### Lattice parameter b, mean nearest-neighbour distance and lattice parameter c across crystals of space group Pmm2 that contain selenium

For 6 crystals of space group Pmm2 that contain selenium, the table gives the lattice parameter b, mean nearest-neighbour distance and lattice parameter c as SCAN calculations in VASP 6.6.1 yield them. The mean atomic mass in the table follows from the formula and not from the calculations.

```
crystal    b (Å)  mean nearest-neighbour distance (Å)   c (Å)  mean atomic mass (u)
Ge2SeS    5.5374                               2.5731  4.0724                 64.07
ZnHgSeS   4.0870                               2.4316  5.8064                 94.25
MgHgTeSe  4.4594                               2.6608  6.1303                107.87
ZnHgTeSe  4.3271                               2.5762  6.0914                118.14
CdHgTeSe  4.4813                               2.7046  6.3012                129.89
HgSnTeSe  5.7242                               2.8320  4.5325                131.47
```

ZnHgSeS has the smallest lattice parameter b of the set and HgSnTeSe the largest, with 4.0870 Å and 5.7242 Å. Crystals with a larger mean nearest-neighbour distance tend to have a larger lattice parameter b as well.

Compare MgHgTeSe with Ge2SeS: the mean nearest-neighbour distance of MgHgTeSe, 2.6608 Å, exceeds that of Ge2SeS, 2.5731 Å, yet the lattice parameter b of MgHgTeSe, 4.4594 Å, is smaller than the 5.5374 Å of Ge2SeS. The mean nearest-neighbour distance hardly separates Ge2SeS from ZnHgTeSe, at 2.5731 Å and 2.5762 Å, while the lattice parameter b does, at 5.5374 Å and 4.3271 Å.